A table of substitution energy, change in volume per atom, distance to the site's neighbours and density of states near the Fermi level for lead-doped crystals

For 7 lead-doped crystals we list here the substitution energy, change in volume per atom, distance to the site's neighbours and density of states near the Fermi level, which were obtained from calculations with LDA, carried out in CP2K.

| crystal | crystal structure | defect | substitution energy (eV) | change in volume (%) | mean distance to neighbours (Å) | DOS within 0.4 eV of the Fermi level (states/eV per atom) |
|---|---|---|---|---|---|---|
| In4Te3 | R-3m | Pb-doped, cell of 28 atoms | 0.0 | 1.006 | 3.1454 | 0.4 |
| InTe | rock salt | Pb-doped, cell of 32 atoms | 0.1 | 0.765 | 3.1138 | 0.4 |
| Ga2InBi2Sb | P3m1 | Pb-doped, cell of 24 atoms | 0.6 | 2.810 | 2.9344 | 0.1 |
| CaAl2 | cubic Laves | Pb-doped, cell of 48 atoms | 0.1 | 1.105 | 2.9011 | 0.5 |
| AlGaBiAs | R3m | Pb-doped, cell of 28 atoms | 1.3 | 2.380 | 2.8236 | 0.1 |
| SiSn | P3m1 | Pb-doped, cell of 24 atoms | 0.4 | 0.371 | 2.7314 | 0.1 |
| GaInSbP | P3m1 | Pb-doped, cell of 36 atoms | 0.8 | 0.863 | 2.7176 | 0.2 |

Comparing the density of states near the Fermi level with the substitution energy, one finds that a higher density of states near the Fermi level goes with a lower substitution energy in most of the table. Compare Pb-doped GaInSbP and Pb-doped SiSn. Although the density of states near the Fermi level of Pb-doped GaInSbP is higher (0.2 states/eV per atom against 0.1 states/eV per atom), its substitution energy (0.8 eV) is higher than the 0.4 eV of Pb-doped SiSn. A mean substitution energy of 0.9 eV is found for the 3 crystals that contain gallium, and of 0.2 eV for the rest. Among these crystals the substitution energy is highest for Pb-doped AlGaBiAs, at 1.3 eV, and lowest for Pb-doped In4Te3, at 0.0 eV.

Throughout, the defects carry no charge, and their energies are referred to the pure elements as the source and sink of atoms.